Listed below are 8 crystals of space group Pm with their Young's modulus and mean nearest-neighbour distance, all calculated with PET-MAD-S 1.6 using UPET 0.3.1.

| crystal | Young's modulus (GPa) | mean nearest-neighbour distance (Å) |
|---|---|---|
| Cs4Pb4I9Br3 | 16.0 | 3.29 |
| Zn3BeCd4Te8 | 46.1 | 2.65 |
| Ga10SbAs2P7 | 110.8 | 2.38 |
| TiPt3Si3Ge | 150.8 | 2.47 |
| Zr5Hf3Si8 | 219.2 | 2.57 |
| Zr4HfTi3Si8 | 223.7 | 2.54 |
| Al2GaInN4 | 259.2 | 1.93 |
| ScInN2 | 296.3 | 2.26 |

- Among these crystals, the mean nearest-neighbour distance is largest for Cs4Pb4I9Br3 (3.29 Å) and smallest for Al2GaInN4 (1.93 Å).
- Crystals with a higher Young's modulus tend to have a smaller mean nearest-neighbour distance.
- Zr5Hf3Si8 and Ga10SbAs2P7 are one exception to this tendency: Zr5Hf3Si8 has the higher Young's modulus (219.2 GPa against 110.8 GPa), yet its mean nearest-neighbour distance is larger (2.57 Å against 2.38 Å).